# Calculated distance to the site's neighbours, change in volume per atom and density of states near the Fermi level of point defects in crystals that contain yttrium

We used VASP with PBEsol to calculate the distance to the site's neighbours, change in volume per atom and density of states near the Fermi level of 9 point defects in crystals that contain yttrium. The table shows the values.

| crystal | crystal structure | defect | mean distance to neighbours (Å) | change in volume (%) | DOS within 0.4 eV of the Fermi level (states/eV per atom) |
|---|---|---|---|---|---|
| YAl2Ge2 | P-3m1 | Si-doped, cell of 30 atoms | 2.498 | −0.3 | 0.310 |
| YB2C2 | P4/mbm | La-doped, cell of 40 atoms | 2.750 | 1.9 | 0.173 |
| YS | rock salt | 6.25% Se | 2.821 | 0.9 | 0.453 |
| YSb | rock salt | S-doped, cell of 32 atoms | 2.960 | −1.7 | 0.181 |
| YAl3 | P6_3/mmc | Ga-doped, cell of 24 atoms | 2.993 | −0.2 | 0.333 |
| YZnPt | I4mm | 20% Cu | 3.105 | −0.8 | 0.388 |
| YOs2 | P6_3/mmc | 25% Ca | 3.132 | −0.2 | 0.940 |
| YRh2 | cubic Laves | 25% La | 3.151 | 1.6 | 0.689 |
| YRu2Si2 | I4/mmm | Zr-doped, cell of 25 atoms | 3.175 | −1.3 | 0.506 |

- The largest distance to the site's neighbours in the table is that of Zr-doped YRu2Si2, 3.175 Å. The smallest is that of Si-doped YAl2Ge2, 2.498 Å.
- The density of states near the Fermi level and the distance to the site's neighbours tend to rise together.
- For YS with 6.25% Se and Ga-doped YAl3 the order is not as expected. YS with 6.25% Se has a higher density of states near the Fermi level (0.453 states/eV per atom against 0.333 states/eV per atom) and a smaller distance to the site's neighbours (2.821 Å against 2.993 Å).